### Calculated density and volume per atom for crystals that contain zinc

For 18 crystals that contain zinc, we calculated the density and volume per atom with PET-MAD-S 1.6 in UPET 0.3.1, and the results are collected below. The mean atomic mass was worked out from the formula of each crystal, not from the calculations.

| crystal | mean atomic mass (u) | density (g/cm³) | volume per atom (Å³) |
|---|---|---|---|
| ZnO2 (Pa-3) | 32.5 | 5.57 | 9.67 |
| MgHfZnSnO6 (R3) | 48.3 | 7.07 | 11.34 |
| CaZnO2 (R-3m) | 34.4 | 4.93 | 11.57 |
| MgZnSiSnN4 (I-4) | 36.6 | 5.07 | 11.97 |
| ZnAl (CsCl type) | 46.2 | 4.95 | 15.49 |
| CaZn2Cu3 (Cmmm) | 60.2 | 6.43 | 15.55 |
| Ti2ZnCdSe2C2 (Pmm2) | 56.9 | 5.11 | 18.49 |
| YZnPt (I4mm) | 116.5 | 10.13 | 19.08 |
| ZrZnCu2S4 (I-42m) | 51.5 | 4.32 | 19.79 |
| Zn5Cd2S7 (R3m) | 55.4 | 4.35 | 21.14 |
| Na2ZnS2 (P2_1/c) | 35.1 | 2.75 | 21.16 |
| ZnSn (I-4m2) | 92.0 | 6.94 | 22.02 |
| ZnCu2SnSe3S (P1) | 72.5 | 5.40 | 22.30 |
| ZnSe (P6_3/mmc) | 72.2 | 5.31 | 22.55 |
| Zn3Be2Te4Se (Imm2) | 80.4 | 5.35 | 24.93 |
| Ba2ZnAsN (P2_1/m) | 85.8 | 5.48 | 26.00 |
| ZnPbTe2 (I4/mcm) | 131.9 | 7.62 | 28.75 |
| Zn3Hg2Te4Se (Imm2) | 118.7 | 6.57 | 29.98 |

A higher mean atomic mass tends to go with a larger volume per atom, although not in every case. This does not hold for CaZn2Cu3 and Na2ZnS2. The mean atomic mass of CaZn2Cu3 is higher (60.2 u against 35.1 u), but its volume per atom of 15.55 Å³ is smaller than the 21.16 Å³ of Na2ZnS2. Likewise, YZnPt and ZnSe do not follow the trend. The mean atomic mass of YZnPt is higher, at 116.5 u against 72.2 u for ZnSe, yet the volume per atom of YZnPt, 19.08 Å³, is smaller than that of ZnSe, 22.55 Å³. In this set, ZnO2 has the smallest volume per atom, at 9.67 Å³, and Zn3Hg2Te4Se the largest volume per atom, at 29.98 Å³.